For 9 crystals of two elements, the estimated Vickers hardness and elastic constant C12 were calculated with the unnamed plane-wave code at the PBEsol level and are given in the table.

```json
[
  {"crystal": "SiC5", "structure": "P-3m1", "estimated Vickers hardness (GPa)": 45.12, "C12 (GPa)": 107.0},
  {"crystal": "SiC4", "structure": "R-3m", "estimated Vickers hardness (GPa)": 40.96, "C12 (GPa)": 112.6},
  {"crystal": "SnC", "structure": "zinc blende", "estimated Vickers hardness (GPa)": 13.21, "C12 (GPa)": 97.5},
  {"crystal": "GaP", "structure": "zinc blende", "estimated Vickers hardness (GPa)": 8.02, "C12 (GPa)": 60.1},
  {"crystal": "SiGe5", "structure": "P-3m1", "estimated Vickers hardness (GPa)": 7.92, "C12 (GPa)": 39.2},
  {"crystal": "Sn3N4", "structure": "P31c", "estimated Vickers hardness (GPa)": 6.64, "C12 (GPa)": 90.9},
  {"crystal": "Sn3N4", "structure": "I-43d", "estimated Vickers hardness (GPa)": 6.05, "C12 (GPa)": 66.0},
  {"crystal": "Ge3Sn", "structure": "P-4m2", "estimated Vickers hardness (GPa)": 5.43, "C12 (GPa)": 24.4},
  {"crystal": "GeSn", "structure": "zinc blende", "estimated Vickers hardness (GPa)": 4.64, "C12 (GPa)": 37.6}
]
```

The estimated Vickers hardness is highest for SiC5 (45.12 GPa) and lowest for GeSn (4.64 GPa). For most crystals in the table, a higher elastic constant C12 corresponds to a higher estimated Vickers hardness. Sn3N4 (P31c) has a higher elastic constant C12 than GaP (90.9 GPa against 60.1 GPa), but its estimated Vickers hardness is lower (6.64 GPa against 8.02 GPa). Separating the 3 crystals that contain carbon from the others gives mean estimated Vickers hardnesses of 33.10 GPa and 6.45 GPa, respectively.